# Work function and surface energy of films that contain germanium from calculation

Here you find 17 films that contain germanium with their work function and surface energy, each calculated with PBEsol in SIESTA 5.4.2.

```
crystal         crystal structure    film  work function (eV)  surface energy (J/m²)
Cu2GeSe3(010)                  Cc   5.9 Å                5.41                  0.392
BeCoNiGe(110)               F-43m   5.8 Å                4.88                  1.914
Si3Ge2C(11-20)               P3m1   5.5 Å                4.78                  0.844
NiGe(110)                    Pnma   4.3 Å                4.70                  1.710
NiPtGe2(110)               Pmc2_1  12.4 Å                4.66                  1.411
Ge7C(11-20)                  P3m1   5.7 Å                4.57                  0.588
NiPdSiGe(100)              Pmn2_1  10.3 Å                4.51                  1.747
WMoSi3Ge(110)                P4mm   4.6 Å                4.32                  2.396
TiNiGe2(100)               Pmn2_1   7.7 Å                4.22                  1.348
NiRuGe2(010)               Pmc2_1  18.5 Å                4.17                  2.812
HfNiSiGe(100)              Pmn2_1   5.8 Å                4.14                  1.548
CoCuSiGe(010)              Pmc2_1   5.7 Å                4.03                  1.858
ScNbSiGe(010)              Pmc2_1   5.2 Å                4.03                  2.331
YAuGe(11-20)               P6_3mc   4.4 Å                3.88                  1.504
BaIn2SiGe(100)               I4mm   9.2 Å                3.43                  0.587
CaGe2(10-10)               P6_3mc  10.4 Å                3.38                  1.052
TiNiGe(100)                  Pnma   6.2 Å                2.60                  2.622
```

The surface energy goes up and down with no clear dependence on the work function. TiNiGe2(100) (4.22 eV) and NiRuGe2(010) (4.17 eV) hardly differ in work function. Their surface energy values, 1.348 J/m² and 2.812 J/m², differ clearly.